# Calculated densities of states near the Fermi level of crystals of space group P6_3/mmc that contain carbon

Using SIESTA 5.4.2, the densities of states near the Fermi level of 13 crystals of space group P6_3/mmc that contain carbon were calculated with PBE. The results are tabulated below. The crystal structures had been relaxed beforehand with PBEsol. The mean atomic mass was obtained from the formula, not from the calculations.

```
crystal  DOS within 0.2 eV of the Fermi level (states/eV per atom)  mean atomic mass (u)
WMoC2                                                        0.283                  76.0
Zr2AlC                                                       0.325                  55.4
Ti2GaC                                                       0.328                  44.4
Nb2AsC                                                       0.360                  68.2
ReC2                                                         0.382                  70.1
TaC                                                          0.413                  96.5
Nb2GaC                                                       0.424                  66.9
Nb2InC                                                       0.432                  78.2
GaMo2C                                                       0.557                  68.4
Hf2RuC                                                       0.618                 117.5
Nb2RuC                                                       0.624                  74.7
Ti2RuC                                                       0.686                  52.2
Cr2GaC                                                       0.799                  46.4
```

In these data, the mean atomic mass gives no clear indication of the density of states near the Fermi level. Although the mean atomic mass is almost equal for WMoC2 (76.0 u) and Nb2RuC (74.7 u), the density of states near the Fermi level differs clearly, at 0.283 states/eV per atom against 0.624 states/eV per atom. At the top of the range in density of states near the Fermi level stands Cr2GaC with 0.799 states/eV per atom. At the bottom stands WMoC2 with 0.283 states/eV per atom.